### Calculated work function and density of states near the Fermi level across films with (110) faces

We computed work function and density of states near the Fermi level with LDA in VASP for 10 films with (110) faces, and the table gives the results. The geometries come from an earlier relaxation with PBEsol.

```
crystal,crystal structure,film,work function (eV),DOS within 0.2 eV of the Fermi level (states/eV per atom)
WGe2(110),I4/mmm,9.4 Å,4.66,0.65
NbO(110),–,"10 Å, Nb at the surface",3.43,0.61
RuSi(110),CsCl type,4.1 Å,5.07,0.82
ZrNbCN(110),P4/mmm,4.5 Å,3.16,0.45
Al2CoRu(110),P4/mmm,8.2 Å,5.03,1.00
Ti2CN(110),P4/mmm,4.2 Å,3.65,0.36
WSiGe(110),I4mm,11.5 Å,4.61,0.62
NaInPtPb(110),F-43m,7.3 Å,3.37,0.50
AlFe(110),CsCl type,8.3 Å,4.81,1.08
HfAlPd(110),half-Heusler,6.5 Å,4.17,1.08
```

The work function runs from 3.16 eV for ZrNbCN(110) up to 5.07 eV for RuSi(110). As a rule, crystals with a larger work function here also have a higher density of states near the Fermi level, though not every pair follows it. The tendency does not hold for RuSi(110) compared with HfAlPd(110). Although the work function of RuSi(110) is larger, at 5.07 eV against 4.17 eV, its density of states near the Fermi level of 0.82 states/eV per atom is lower than the 1.08 states/eV per atom of HfAlPd(110).